Computed with rev-vdW-DF2 (CP2K 2026.2): mean nearest-neighbour distance, density of states near the Fermi level, work function and surface energy for 9 films with (110) faces.

| crystal | crystal structure | film | mean nearest-neighbour distance (Å) | DOS within 0.2 eV of the Fermi level (states/eV per atom) | work function (eV) | surface energy (J/m²) |
|---|---|---|---|---|---|---|
| CaHg(110) | CsCl type | 13.1 Å | 3.237 | 0.602 | 3.332 | 0.703 |
| InP(110) | rock salt | 9.8 Å | 2.703 | 0.556 | 4.838 | 0.804 |
| HfPdBi(110) | I4mm | 9.6 Å | 2.808 | 0.594 | 4.173 | 1.173 |
| TiNbGa2(110) | Pmmm | 9.1 Å | 2.739 | 0.855 | 4.863 | 1.731 |
| HfTiN2(110) | P4/mmm | 4.4 Å | 2.115 | 0.557 | 2.798 | 1.770 |
| Ti2AlCu(110) | Pmmm | 9.2 Å | 2.648 | 1.129 | 4.407 | 1.935 |
| Hf2CN(110) | P4/mmm | 4.5 Å | 2.217 | 0.303 | 2.830 | 2.125 |
| WSiGe(110) | I4mm | 13.8 Å | 2.577 | 0.570 | 4.642 | 2.190 |
| W(110) | bcc | 13.4 Å | 2.700 | 0.617 | 5.066 | 3.627 |

The mean nearest-neighbour distance and the surface energy tend to move in opposite directions: larger mean nearest-neighbour distance, lower surface energy. W(110) and HfTiN2(110) go against this: W(110) has the larger mean nearest-neighbour distance (2.700 Å vs 2.115 Å), yet its surface energy is higher (3.627 J/m² vs 1.770 J/m²).

At 3.627 J/m², the surface energy of W(110) is the highest here. The surface energy of CaHg(110), 0.703 J/m², is the lowest. TiNbGa2(110) and W(110) have nearly the same mean nearest-neighbour distance (2.739 Å, 2.700 Å) but clearly different surface energy: 1.731 J/m² vs 3.627 J/m².